The net spin moment per atom and band gap on the k-point mesh shown here for 6 crystals of space group Cmc2_1 were obtained by calculation, with r2SCAN as the method and VASP 6.6.1 as the program. The crystal structures were relaxed beforehand with PBE+U. A gap below 0.1 eV counts as zero. Unlike the other columns, the mean atomic mass needs no calculation beyond the chemical formula.

```json
[
  {"crystal": "Mn2GeO5", "net moment per atom (μB)": 1.0, "mean atomic mass (u)": 32.81, "gap on the k-point mesh (eV)": 0.17},
  {"crystal": "Mn2CoBiO6", "net moment per atom (μB)": 0.4, "mean atomic mass (u)": 47.38, "gap on the k-point mesh (eV)": 0.26},
  {"crystal": "V2GeO5", "net moment per atom (μB)": 0.0, "mean atomic mass (u)": 31.81, "gap on the k-point mesh (eV)": 1.27},
  {"crystal": "Ca3Cr2O7", "net moment per atom (μB)": 0.0, "mean atomic mass (u)": 28.02, "gap on the k-point mesh (eV)": 0.44},
  {"crystal": "Lu3NiO6", "net moment per atom (μB)": 0.3, "mean atomic mass (u)": 67.96, "gap on the k-point mesh (eV)": 1.22},
  {"crystal": "ScIn2Fe3O9", "net moment per atom (μB)": 0.0, "mean atomic mass (u)": 39.07, "gap on the k-point mesh (eV)": 0.80}
]
```

There is an inverse tendency here: a larger band gap on the k-point mesh usually comes with a smaller net spin moment per atom. The tendency does not always hold. For Lu3NiO6 the band gap on the k-point mesh is 1.22 eV, for Ca3Cr2O7 it is 0.44 eV. The net spin moment per atom of Lu3NiO6 is 0.3 μB, which is larger than the 0.0 μB of Ca3Cr2O7.